This table holds calculated band gaps for 13 crystals that contain barium. The method is PBE, and the program is FLEUR MaX-R8.1. The structures used here were relaxed with r2SCAN in advance. Unlike the other columns, mean atomic mass is taken from the formula rather than calculated.

\begin{tabular}{lrrr}
\hline
crystal & structure & mean atomic mass (u) & band gap (eV) \\
\hline
BaZrO3 & cubic perovskite & 55 & 3.2 \\
BaAgAs & P6\_3/mmc & 107 & 0.0 \\
BaZrAl2O6 & I-42m & 38 & 3.0 \\
BaPd2As2 & P4/mmm & 100 & 0.0 \\
Ba2N & R-3m & 96 & 0.0 \\
BaZr2PbO6 & P4/mmm & 62 & 3.3 \\
Ba2TiPbO6 & P4/mmm & 63 & 0.8 \\
BaCu2O2 & I4\_1/amd & 59 & 1.4 \\
BaPb3 & R-3m & 190 & 0.0 \\
Ba2SrTi3O9 & Cmmm & 43 & 1.8 \\
BaGa5 & P6/mmm & 81 & 0.0 \\
BaAg2SnS4 & C2/m & 75 & 0.0 \\
BaSrCu4O4 & I-4m2 & 54 & 1.7 \\
\hline
\end{tabular}

Crystals with a higher mean atomic mass mostly have a smaller band gap. BaZr2PbO6 and Ba2SrTi3O9 break the pattern. The mean atomic mass of BaZr2PbO6 is higher (62 u against 43 u), but its band gap is larger (3.3 eV against 1.8 eV). For the 3 crystals that contain zirconium, the mean band gap comes to 3.2 eV. The remaining crystals give 0.6 eV.